Crystals that contain tin: volume per atom, effective hole mass and effective electron mass

The volume per atom, effective hole mass and effective electron mass of 16 crystals that contain tin were calculated with r2SCAN in the unnamed code and are tabulated below. The mean atomic mass is not a calculated result but follows from the chemical formula.

```
crystal	structure	volume per atom (Å³)	hole mass (mₑ)	electron mass (mₑ)	mean atomic mass (u)
Zn2Sn2AsP3	C2	23.24	0.184	0.1	67
Sn2Pb2N3F3	Pmmm	14.64	0.353	0.2	75
Cs3SnPb2Br9	P-3m1	41.09	0.139	0.2	110
SnPI	Cm	32.13	0.639	0.2	92
SiGeSn2O8	I-4m2	10.99	2.740	0.3	39
GaAgSnS4	I-4	24.28	1.801	0.3	61
ZrSiGeSnO8	Imm2	10.52	1.588	0.3	37
Si7SnC8	Pm	10.98	0.661	0.3	26
Ba2Sn3O8	C2/m	16.21	2.171	0.4	58
SrSn2PbO6	I-42m	13.36	1.417	0.4	63
LiGaSnS4	I-4	23.45	0.763	0.4	46
Zr2PtSnS8	C2/m	22.83	0.748	0.4	63
SrSc2SnO6	R32	12.90	1.632	0.5	39
TiPtSn	half-Heusler	19.75	0.697	0.6	121
Si2SnO6	C222	16.12	1.960	0.6	30
TiSiGeSnO8	Imm2	9.87	1.551	1.6	33
```

The largest volume per atom, 41.09 Å³, belongs to Cs3SnPb2Br9, the smallest, 9.87 Å³, to TiSiGeSnO8. In most cases the volume per atom is larger where the mean atomic mass is higher. Although the mean atomic mass of Sn2Pb2N3F3 is higher than that of LiGaSnS4 (75 u against 46 u), its volume per atom is smaller (14.64 Å³ against 23.45 Å³). The volume per atom averages 12.85 Å³ among the 7 crystals that contain oxygen and 23.60 Å³ among the rest. The calculations do not establish whether all of these crystals can be made, and some of them exist only on paper.